### Computed maximum gap near the Fermi level, maximum shift of a host atom, defect formation energy and outward shift of the neighbours of point defects in crystals that contain aluminium

The table lists the maximum gap near the Fermi level, maximum shift of a host atom, defect formation energy and outward shift of the neighbours of 10 point defects in crystals that contain aluminium, which we calculate with PBE in VASP.

```
crystal      crystal structure                                                       defect  max. gap near the Fermi level (eV)  max. shift of a host atom (Å)  defect formation energy (eV)  mean outward shift of neighbours (Å)
AlGaIn2O6                P-6m2                   O vacancy (next to 1 Al), cell of 29 atoms                                 0.8                            0.2                           4.4                                  0.19
ZnAl4CdO8                F-43m          O vacancy (next to 3 Al and 1 Cd), cell of 27 atoms                                 1.9                            0.6                           4.2                                 -0.11
GaAlN2                    P3m1          N vacancy (next to 1 Al and 3 Ga), cell of 31 atoms                                 1.8                            0.1                           3.6                                 -0.06
AlGa5P6                   P3m1             P-on-Ga antisite (site 2 of 5), cell of 36 atoms                                 0.4                            0.1                           2.6                                  0.04
AlIn3N4                     Pm                    N vacancy (site 1 of 4), cell of 31 atoms                                 1.3                            0.4                           2.3                                  0.13
Al3SbAs2                  Imm2  Sb-on-Al antisite (next to 3 As and 1 Sb), cell of 30 atoms                                 0.4                            0.4                           2.1                                  0.27
Al8Sb3As2P3               P3m1  Sb-on-Al antisite (next to 1 As and 3 Sb), cell of 48 atoms                                 0.4                            0.9                           1.8                                  0.30
AlGaS3                    C2/m          S vacancy (next to 1 Al and 2 Ga), cell of 29 atoms                                 1.3                            0.5                           1.7                                 -0.16
AlSb               zinc blende                          Sb-on-Al antisite, cell of 32 atoms                                 0.4                            0.3                           1.3                                  0.27
GaAlP2                   P-4m2                          Al-on-Ga antisite, cell of 32 atoms                                 1.7                            0.0                          -0.4                                 -0.01
```

The table places the Sb-on-Al antisite in Al8Sb3As2P3 at the top in outward shift of the neighbours, with 0.30 Å, and the S vacancy in AlGaS3 at the bottom, with -0.16 Å. Where the outward shift of the neighbours is larger, the maximum gap near the Fermi level is usually smaller. The O vacancy in AlGaIn2O6 and the P-on-Ga antisite in AlGa5P6 run against this tendency: the O vacancy in AlGaIn2O6 has the larger outward shift of the neighbours of the two (0.19 Å against 0.04 Å), yet its maximum gap near the Fermi level, 0.8 eV, is larger than that of the P-on-Ga antisite in AlGa5P6, 0.4 eV. The 3 crystals that contain antimony have a mean outward shift of the neighbours of 0.28 Å, the others one of 0.00 Å.